# Values of band gap and formation energy in crystals of space group C2/m that contain aluminium

For 10 crystals of space group C2/m that contain aluminium, the table reports the band gap and formation energy as calculated with PBE in Quantum ESPRESSO. Unlike the other columns, the mean atomic mass follows directly from the formula, not from the calculations.

| crystal | mean atomic mass (u) | band gap (eV) | formation energy (eV/atom) |
|---|---|---|---|
| Li2Al3CuO6 | 21.20 | 2.272 | -2.3569 |
| Li2Al3AgO6 | 24.89 | 2.422 | -2.3093 |
| Li2Al3AuO6 | 32.32 | 2.350 | -2.3075 |
| ScAlInN3 | 38.13 | 2.299 | -0.8195 |
| Al2Cu | 39.17 | 0.000 | -0.0920 |
| BaSrAl8 | 44.08 | 0.000 | -0.2494 |
| LaY3Al8 | 51.79 | 0.000 | -0.5204 |
| ZrTaAlC3 | 55.86 | 0.000 | -0.3458 |
| BaSrAl4Ga4 | 61.18 | 0.000 | -0.3744 |
| Ta3AlCo8 | 86.77 | 0.000 | -0.2751 |

The table places Al2Cu at the top in formation energy with -0.0920 eV/atom and Li2Al3CuO6 at the bottom with -2.3569 eV/atom. A larger band gap generally goes along with a lower formation energy in this table, although the trend is not strict. Against the trend, the formation energy of Li2Al3AuO6 is higher than that of Li2Al3CuO6, -2.3075 eV/atom against -2.3569 eV/atom, although its band gap is larger, 2.350 eV against 2.272 eV.

As a rule, PBE yields band gaps that are smaller than measured.